Calculated surface energy and mean nearest-neighbour distance for 17 films that contain copper (MACE-MPA-0, MACE).

| crystal | crystal structure | film | surface energy (J/m²) | mean nearest-neighbour distance (Å) |
|---|---|---|---|---|
| Cu2As(100) | P4/nmm | 9.4 Å | 0.729 | 2.46 |
| Al7Cu(010) | Cmmm | 17.3 Å | 0.831 | 2.70 |
| Cs2CuAgO2(010) | C2/m | 5.9 Å | 0.137 | 2.20 |
| Al3CoCu(11-20) | P3m1 | 6.1 Å | 1.462 | 2.41 |
| CuAuSn(001) | I4/mmm | 19.4 Å | 0.506 | 2.75 |
| HfCu2Se3(110) | C2/m | 3.7 Å | 0.344 | 2.40 |
| TiCu2Mo(100) | Pmn2_1 | 8.8 Å | 1.704 | 2.53 |
| TiNiCu(110) | I4mm | 11.1 Å | 1.703 | 2.49 |
| TaCu(11-20) | R-3m | 7.0 Å | 1.863 | 2.64 |
| NiCu6(100) | C2/m | 4.1 Å | 1.456 | 2.48 |
| Al2Ni3Cu3(11-20) | R-3m | 10.2 Å | 1.692 | 2.44 |
| ZnCu(110) | CsCl type | 10.5 Å | 1.036 | 2.55 |
| Cu3Sn(0001) | P6_3/mmc | 4.3 Å | 0.775 | 2.62 |
| CoNiCu(11-20) | P3m1 | 3.7 Å | 2.100 | 2.38 |
| AlInCu2Se4(11-20) | P-3m1 | 7.9 Å | 0.041 | 2.37 |
| InCuTe2(110) | I-42d | 4.4 Å | 0.264 | 2.60 |
| NiCu3(010) | C2/m | 6.3 Å | 1.720 | 2.45 |

Range of mean nearest-neighbour distance: from 2.20 Å for Cs2CuAgO2(010) up to 2.75 Å for CuAuSn(001). Sorting by surface energy does not put the mean nearest-neighbour distance in any recognisable order.